# Densities of states near the Fermi level calculated for crystals that contain oxygen

The table gives the densities of states near the Fermi level calculated for 13 crystals that contain oxygen. The calculations were performed with FLEUR at the LDA (VWN) level. All calculations were performed on geometries previously relaxed with rev-vdW-DF2. The mean atomic mass in the table is not a result of the calculations but follows directly from the chemical formula.

| crystal | structure | mean atomic mass (u) | DOS within 0.2 eV of the Fermi level (states/eV per atom) |
|---|---|---|---|
| Ge2As2O5 | P-3m1 | 41.7 | 0.059 |
| CuSn3O4 | P4mm | 60.5 | 0.217 |
| CuGe2SnO5 | P3m1 | 45.3 | 0.265 |
| Si6O | P-31m | 26.4 | 0.352 |
| V2Ge2O5 | P-3m1 | 36.3 | 0.441 |
| CuO | P4/nmm | 39.8 | 0.494 |
| Ge6O | P-31m | 64.5 | 0.502 |
| WGeO4 | P4/mmm | 53.4 | 0.524 |
| Sn6O | P-31m | 104.0 | 0.546 |
| CdFeO2 | P4/mmm | 50.1 | 0.558 |
| CuO | rock salt | 39.8 | 0.734 |
| NiO | rock salt | 37.3 | 0.955 |
| CuO | wurtzite | 39.8 | 1.152 |

The density of states near the Fermi level ranges from 0.059 states/eV per atom for Ge2As2O5 to 1.152 states/eV per atom for CuO (wurtzite). The density of states near the Fermi level does not vary in any systematic way with the mean atomic mass for these crystals. Down the group, the density of states near the Fermi level increases monotonically: Si6O 0.352 states/eV per atom, Ge6O 0.502 states/eV per atom, Sn6O 0.546 states/eV per atom. For the 5 crystals that contain germanium, the density of states near the Fermi level averages 0.358 states/eV per atom, against 0.626 states/eV per atom for all other entries.